Calculated volume per atom and band gap for crystals of space group Amm2 that contain oxygen

We used VASP 6.6.1 with r2SCAN to calculate the volume per atom and band gap of 11 crystals of space group Amm2 that contain oxygen. The table shows what came out. We did not need any calculation for the mean atomic mass, because it comes straight from the formula. Whether all of these crystals can be made is not something these calculations answer, and a few exist only on paper.

| crystal | volume per atom (Å³) | mean atomic mass (u) | band gap (eV) |
|---|---|---|---|
| Ba3PbO4 | 20.598 | 85.4 | 2.225 |
| ScTaPb2O6 | 13.883 | 73.6 | 3.317 |
| Ca8BiSb3O2 | 25.935 | 66.2 | 1.256 |
| SiPbO3 | 12.744 | 56.7 | 1.814 |
| ScTaSn2O6 | 13.904 | 55.9 | 2.703 |
| Sr2TiPbO6 | 13.871 | 52.6 | 1.243 |
| HfGeO4 | 23.250 | 52.5 | 5.051 |
| BaSr3Zr2O8 | 15.880 | 50.8 | 3.731 |
| ScTaGe2O6 | 13.444 | 46.7 | 3.331 |
| VIn2PO8 | 12.854 | 36.6 | 3.501 |
| KZr2AlO6 | 17.985 | 34.5 | 3.628 |

The volume per atom ranges from 12.744 Å³ for SiPbO3 up to 25.935 Å³ for Ca8BiSb3O2. The volume per atom and the mean atomic mass do not seem to be connected in any clear way here.